# Crystals of space group P-43m that contain selenium: band gap and mean nearest-neighbour distance

Below are band gap and mean nearest-neighbour distance of 7 crystals of space group P-43m that contain selenium. We calculated them with VASP at the PBEsol level. The column for mean atomic mass comes from the formula alone.

| crystal | band gap (eV) | mean nearest-neighbour distance (Å) | mean atomic mass (u) |
|---|---|---|---|
| Cu4SeO | 1.10 | 1.896 | 58 |
| MnBe3Se4 | 1.10 | 2.277 | 50 |
| Be3CdSe4 | 2.62 | 2.305 | 57 |
| FeCu3Se4 | 0.00 | 2.361 | 70 |
| Cu3Ag2Se4 | 0.00 | 2.482 | 80 |
| Na3LuCdSe4 | 0.95 | 2.721 | 75 |
| Y4Sb2Se3 | 0.00 | 2.865 | 93 |

Crystals with a higher mean atomic mass mostly have a larger mean nearest-neighbour distance as well. An example against the trend: Cu4SeO has a mean atomic mass of 58 u, MnBe3Se4 one of 50 u. The mean nearest-neighbour distance of Cu4SeO is 1.896 Å, which is smaller than 2.277 Å for MnBe3Se4. The mean nearest-neighbour distance ranges from 1.896 Å for Cu4SeO to 2.865 Å for Y4Sb2Se3. The mean atomic mass of Cu4SeO (58 u) is close to that of Be3CdSe4 (57 u). The mean nearest-neighbour distance, however, is 1.896 Å for Cu4SeO and 2.305 Å for Be3CdSe4.